## Lattice parameter c and density of crystals of space group R3c that contain oxygen from calculation

Here we gather the calculated lattice parameter c and density of 11 crystals of space group R3c that contain oxygen. Every value was obtained with MACE-MPA-0 using MACE.

| crystal | c (Å) | density (g/cm³) |
|---|---|---|
| NaTaO3 | 13.7805 | 6.83 |
| MgSiO3 | 12.5390 | 3.85 |
| FeSbO3 | 14.6468 | 5.41 |
| HfCoO3 | 14.6135 | 7.97 |
| TiInO3 | 14.0205 | 5.92 |
| HfCdO3 | 14.3696 | 8.64 |
| AgNbO3 | 14.2231 | 6.42 |
| VGaO3 | 13.7404 | 5.41 |
| CrAlO3 | 13.4300 | 4.42 |
| MnSnO3 | 14.3620 | 5.93 |
| SrTiO3 | 13.7162 | 4.93 |

The lattice parameter c ranges from 12.5390 Å for MgSiO3 up to 14.6468 Å for FeSbO3, so these two crystals mark the smallest and the largest lattice parameter c in the table. A general trend links the two properties, in that a larger lattice parameter c usually comes with a higher density.

FeSbO3 and NaTaO3 run against this tendency. FeSbO3 has the larger lattice parameter c (14.6468 Å against 13.7805 Å), while its density of 5.41 g/cm³ is lower than the 6.83 g/cm³ of NaTaO3. Although HfCdO3 and MnSnO3 hardly differ in lattice parameter c (14.3696 Å and 14.3620 Å), they are clearly apart in density, the values being 8.64 g/cm³ for HfCdO3 and 5.93 g/cm³ for MnSnO3.